For 13 crystals of space group P3m1, I calculated the density of states near the Fermi level, degree of spin polarisation near the Fermi level and net spin moment per atom with LDA in GPAW 26.7.0. The results are in the table below. The crystal structures had been relaxed beforehand with PBE+D3(BJ). I should add that the mean atomic mass comes from the formula, not from the calculations.

```
crystal    DOS within 0.2 eV of the Fermi level (states/eV per atom)  mean atomic mass (u)  degree of spin polarisation (%)  net moment per atom (μB)
VSnTe4                                                           0.8                113.34                               54                       0.2
VSnSeS3                                                          0.4                 57.47                               74                       0.2
VSbS4                                                            0.5                 50.16                               38                       0.2
VSnSe2S2                                                         0.4                 65.29                               69                       0.2
HfVSe3S                                                          0.4                 83.07                               28                       0.1
ZrHfVTe6                                                         0.5                120.70                               36                       0.1
ZrHfVSe6                                                         0.3                 88.28                               53                       0.1
VSn2Se3S3                                                        0.3                 69.05                               61                       0.1
HfNbVS6                                                          0.5                 57.19                               18                       0.1
HfTaVTe6                                                         0.6                130.66                               12                       0.1
VWSe3S                                                           0.4                 83.96                               12                       0.1
HfTaVS6                                                          0.4                 66.97                               11                       0.1
VReTeS3                                                          0.9                 76.82                               14                       0.1
```

At 74 %, the degree of spin polarisation near the Fermi level of VSnSeS3 is the highest in the table. That of HfTaVS6, at 11 %, is the lowest. Crystals with a larger net spin moment per atom tend, on the whole, to have a higher degree of spin polarisation near the Fermi level as well. This does not hold for VSbS4 and VSn2Se3S3. The net spin moment per atom of VSbS4 is larger, at 0.2 μB against 0.1 μB, but its degree of spin polarisation near the Fermi level is lower, at 38 % against 61 %.